For 6 crystals that contain carbon, the table reports the density and elastic constant C44 as calculated with PET-OMat-S in UPET 0.3.1.

| crystal | density (g/cm³) | C44 (GPa) |
|---|---|---|
| CrAlMoC (P6_3mc) | 6.289 | 115.9 |
| Ti2Mo2C3 (R3m) | 6.718 | 56.6 |
| SiC3 (P-4m2) | 3.286 | 275.7 |
| NbVC (P3m1) | 6.832 | 55.7 |
| Si2PbC3 (I-4m2) | 6.471 | 112.3 |
| Ti3CN (R-3) | 4.837 | 118.4 |

The elastic constants C44 and the densities put the crystals in opposite orders, with no exception.